### The density of states near the Fermi level and work function of films that contain hafnium from calculation

Table 1 lists the density of states near the Fermi level and work function of 7 films that contain hafnium. I calculated all values with RPBE in VASP. The crystal structures were relaxed beforehand with PBEsol.

```
crystal        crystal structure    film  DOS within 0.2 eV of the Fermi level (states/eV per atom)  work function (eV)
HfTiSi4(010)                Amm2   7.2 Å                                                       0.66                4.39
HfCu2P2(0001)              P-3m1  12.1 Å                                                       0.16                4.29
Hf2SiC(100)               Pmn2_1   9.6 Å                                                       0.38                3.92
HfTiN2(11-20)              P-6m2   9.1 Å                                                       0.59                3.74
HfTiN(010)                  Cmmm  11.2 Å                                                       0.83                3.42
Zr3Hf(11-20)               P-6m2   6.4 Å                                                       1.43                3.12
ScHfSi(11-20)           P6_3/mmc   4.7 Å                                                       1.21                3.08
```

On the whole, the work function falls as the density of states near the Fermi level rises: where the density of states near the Fermi level is higher, the work function is mostly smaller. I find a departure from this tendency in HfTiSi4(010) and Hf2SiC(100). The density of states near the Fermi level is 0.66 states/eV per atom for HfTiSi4(010) and 0.38 states/eV per atom for Hf2SiC(100), so it is higher for HfTiSi4(010), yet the work function of HfTiSi4(010), 4.39 eV, is larger than the 3.92 eV of Hf2SiC(100).